I ran PBE+D3 calculations in GPAW for 14 crystals that contain oxygen, and the table collects the resulting minimum direct gaps. The atomic positions and cell shapes were taken from a prior PBE+D3(BJ) relaxation. The mean atomic mass column comes from the chemical formula alone, not from the calculations.

```
crystal	structure	minimum direct gap (eV)	mean atomic mass (u)
CdPb3O4	P4mm	1.62	100
SnPbO2	P4/nmm	1.71	89
Hg2SiO4	Fddd	1.51	70
CdSn3O4	P4mm	1.20	67
CdSnO2	Cm	0.88	66
In2BrClO2	Pmm2	2.23	63
ZnSnO2	P4mm	1.78	54
ZnSnO2	Cm	1.20	54
Zn3CdSn2O6	Pmm2	0.39	53
MgSnO2	Cm	2.41	44
Li2TeO3	C2/c	3.54	32
MgZnH4O4	P2/m	3.25	16
AlHO2	Cmc2_1	5.52	15
MgH2O2	P-3m1	4.58	12
```

AlHO2 has the largest minimum direct gap, at 5.52 eV, while Zn3CdSn2O6 has the smallest, at 0.39 eV. If you compare mean atomic masses and minimum direct gaps, the crystals with the higher mean atomic masses mostly have the smaller minimum direct gaps. The trend does not hold everywhere. SnPbO2 has a higher mean atomic mass than Zn3CdSn2O6 (89 u vs. 53 u), and still its minimum direct gap (1.71 eV) is larger than that of Zn3CdSn2O6 (0.39 eV).